The table lists the defect formation energy, gap between filled and empty levels and maximum shift of a host atom of 10 point defects in crystals that contain cadmium. All values were calculated with PBEsol in the unnamed plane-wave code.

| crystal | crystal structure | defect | defect formation energy (eV) | gap between filled and empty levels (eV) | max. shift of a host atom (Å) |
|---|---|---|---|---|---|
| Zn2CdHg3Se3S3 | P31m | S-on-Se antisite, cell of 36 atoms | −0.13 | 0.126 | 0.10 |
| Zn2Cd2SeS3 | P3m1 | Cd-on-Zn antisite (site 3 of 4), cell of 48 atoms | 0.19 | 0.792 | 0.16 |
| Ga2CdSe4 | I-4 | Ga-on-Cd antisite, +3% biaxial strain in the (001) plane, cell of 35 atoms | 0.97 | 0.000 | 0.10 |
| NaCdSb | Pnma | Cd-on-Na antisite, cell of 24 atoms | 1.48 | 0.000 | 0.20 |
| Cd2Sn2Sb3P | C2 | Cd vacancy, cell of 31 atoms | 1.51 | 0.000 | 0.53 |
| CdSn4Se5 | I4/m | Se vacancy (next to 1 Cd and 5 Sn), cell of 29 atoms | 1.77 | 0.144 | 1.64 |
| Na2SrCdSb2 | Pmc2_1 | Cd vacancy, cell of 23 atoms | 1.78 | 0.000 | 0.29 |
| ZnCd5S6 | P3m1 | S vacancy (site 3 of 6), cell of 47 atoms | 2.88 | 1.196 | 0.46 |
| Cd2SnO4 | Pbam | Cd interstitial, cell of 29 atoms | 3.85 | 0.000 | 0.34 |
| Mg5Cd2O7 | C2/m | O vacancy (site 3 of 4), cell of 41 atoms | 5.26 | 1.626 | 0.68 |

Crystals with a larger maximum shift of a host atom mostly have a higher defect formation energy as well. The Se vacancy in CdSn4Se5 is an exception. Its maximum shift of a host atom is larger than that of the Cd interstitial in Cd2SnO4, 1.64 Å against 0.34 Å. Yet its defect formation energy is lower, 1.77 eV against 3.85 eV. In defect formation energy, the O vacancy in Mg5Cd2O7 leads the table with 5.26 eV. The S-on-Se antisite in Zn2CdHg3Se3S3 comes last with −0.13 eV. 4 crystals in the table contain selenium. Their mean defect formation energy is 0.70 eV. The others average 2.79 eV.